A table of defect formation energy and density of states near the Fermi level for molybdenum vacancies in crystals that contain selenium

We calculated the defect formation energy and density of states near the Fermi level of 9 molybdenum vacancies in crystals that contain selenium with PBE+D3(BJ), using VASP. The results are shown in the table below.

| crystal | crystal structure | defect | defect formation energy (eV) | DOS within 0.4 eV of the Fermi level (states/eV per atom) |
|---|---|---|---|---|
| NbMoSe4 | P-6m2 | Mo vacancy, cell of 23 atoms | 4.97 | 0.70 |
| TiMoSe4 | P-6m2 | Mo vacancy, cell of 23 atoms | 5.25 | 0.60 |
| TaWMo2Se8 | Pmm2 | Mo vacancy (site 2 of 2), cell of 23 atoms | 5.27 | 0.61 |
| TaMoSe4 | P-6m2 | Mo vacancy, −0.75% biaxial strain in the (0001) plane, cell of 23 atoms | 5.27 | 0.70 |
| VWMo2Se8 | P-6m2 | Mo vacancy, cell of 35 atoms | 5.46 | 0.44 |
| NbMoSe2S2 | P3m1 | Mo vacancy, cell of 23 atoms | 5.47 | 0.58 |
| TiMoSe2S2 | P3m1 | Mo vacancy, cell of 23 atoms | 5.48 | 0.48 |
| TiWMo2Se8 | P-6m2 | Mo vacancy, cell of 35 atoms | 5.50 | 0.44 |
| VMoSe2S2 | P3m1 | Mo vacancy, cell of 23 atoms | 5.77 | 0.58 |

There is a tendency in the table: where the density of states near the Fermi level is higher, the defect formation energy is usually lower. It is a tendency, not a strict law, so some crystals may not follow it. The Mo vacancy in VMoSe2S2 does not follow this pattern. Its density of states near the Fermi level of 0.58 states/eV per atom is higher than the 0.44 states/eV per atom of the Mo vacancy in VWMo2Se8, yet its defect formation energy, 5.77 eV, is higher than that of the Mo vacancy in VWMo2Se8 (5.46 eV). We can split the table into two groups. The 3 crystals that contain sulfur have an average defect formation energy of 5.57 eV, and the other crystals average 5.29 eV. The crystal with the highest defect formation energy is the Mo vacancy in VMoSe2S2 (5.77 eV), and the one with the lowest defect formation energy is the Mo vacancy in NbMoSe4 (4.97 eV).